### Computed work function and density of states near the Fermi level for films with (110) faces

The table below lists the work function and density of states near the Fermi level of 15 films with (110) faces, calculated with revPBE in SIESTA 5.4.2. The structures themselves were relaxed with PBEsol, not with the method used for the values.

| crystal | crystal structure | film | work function (eV) | DOS within 0.2 eV of the Fermi level (states/eV per atom) |
|---|---|---|---|---|
| NiPtSi2(110) | P4mm | 4.6 Å | 4.67 | 0.232 |
| NiSi2(110) | fluorite | 15.2 Å | 4.45 | 0.274 |
| Fe2CoPd(110) | P4/mmm | 7.6 Å | 4.30 | 0.837 |
| CoCu2(110) | I4/mmm | 8.7 Å | 4.24 | 0.825 |
| FeCo4(110) | I4/mmm | 3.5 Å | 4.14 | 1.180 |
| GaInPt(110) | half-Heusler | 10.9 Å | 4.06 | 0.439 |
| TiAl2Co2(110) | I4mm | 4.0 Å | 4.03 | 0.996 |
| Ni(110) | fcc | 14.7 Å | 3.94 | 1.697 |
| ScBi(110) | rock salt | 10.5 Å | 3.68 | 0.388 |
| TiGa(110) | P4/mmm | 21.6 Å | 3.65 | 0.800 |
| Mg2ZnPd(110) | P4/mmm | 6.8 Å | 3.50 | 0.339 |
| Ti2VC2N(110) | I4mm | 6.3 Å | 3.33 | 0.337 |
| YZnPt(110) | I4mm | 12.4 Å | 2.85 | 0.455 |
| ScN(110) | rock salt | 4.7 Å | 2.69 | 0.284 |
| Sr3Zn4Sb4(110) | Immm | 19.7 Å | 2.42 | 0.297 |

Knowing the density of states near the Fermi level of a crystal here tells you little about its work function. Ni(110) has the highest density of states near the Fermi level, 1.697 states/eV per atom, and NiPtSi2(110) the lowest, 0.232 states/eV per atom. Mean density of states near the Fermi level: 0.960 states/eV per atom for the 4 crystals that contain cobalt, 0.504 states/eV per atom for all others.